Results for crystals of four elements: volume per atom and density

We calculated volume per atom and density for 9 crystals of four elements with MACE-MPA-0 in MACE, and the results are collected in the table below. Keep in mind that the mean atomic mass is taken from the formula rather than calculated.

| crystal | structure | volume per atom (Å³) | mean atomic mass (u) | density (g/cm³) |
|---|---|---|---|---|
| Zn2GaAgS4 | Ama2 | 21.313 | 54.6 | 4.252 |
| SrCaTi2O6 | Pmm2 | 12.246 | 31.9 | 4.331 |
| Li2ZrTeO6 | R3 | 11.284 | 32.9 | 4.837 |
| ZnCd2Se2S | Cm | 26.578 | 80.0 | 5.000 |
| Al2GaInN4 | Cm | 12.169 | 36.8 | 5.024 |
| SrAl2SnO6 | I-42m | 10.740 | 35.6 | 5.509 |
| ZnCdSnO3 | Imm2 | 16.040 | 57.4 | 5.944 |
| Zn3Hg3SeS5 | P3m1 | 24.047 | 86.4 | 5.968 |
| Ti2CuAuSi4 | P-4m2 | 14.514 | 58.6 | 6.701 |

In most cases a larger volume per atom goes along with a higher mean atomic mass. Compare Zn2GaAgS4 with Ti2CuAuSi4: Zn2GaAgS4 has the larger volume per atom, 21.313 Å³ against 14.514 Å³, and still its mean atomic mass is lower, 54.6 u against 58.6 u. Of all the crystals listed, ZnCd2Se2S has the largest volume per atom (26.578 Å³) and SrAl2SnO6 the smallest (10.740 Å³). Taking the 3 crystals that contain sulfur as one group, their mean volume per atom is 23.979 Å³, while the rest of the table averages 12.832 Å³.